Each of the 9 crystals of space group P3m1 in the table was calculated with SevenNet-l3i5 using SevenNet, and the columns give their elastic constant C13 and elastic constant C33.

| crystal | C13 (GPa) | C33 (GPa) |
|---|---|---|
| Ta2CrWP4 | 154.2 | 364 |
| TaWC | 184.7 | 342 |
| HfTiTaN3 | 228.3 | 324 |
| Hf3Nb3Al2C4 | 116.3 | 258 |
| Al2GaInP4 | 37.0 | 148 |
| CaZnCdO3 | 76.7 | 134 |
| SiGeSn2 | 46.0 | 105 |
| MgZnTe2 | 23.6 | 69 |
| ZnCd2HgTe4 | 23.0 | 66 |

The highest elastic constant C13 in the table belongs to HfTiTaN3 (228.3 GPa), the lowest to ZnCd2HgTe4 (23.0 GPa). There is a general tendency in the table for the elastic constant C13 to be higher when the elastic constant C33 is higher. Ta2CrWP4 and HfTiTaN3 show that the rule can fail. The elastic constant C33 is higher for Ta2CrWP4 (364 GPa) than for HfTiTaN3 (324 GPa), whereas the elastic constant C13 is lower for Ta2CrWP4 (154.2 GPa) than for HfTiTaN3 (228.3 GPa).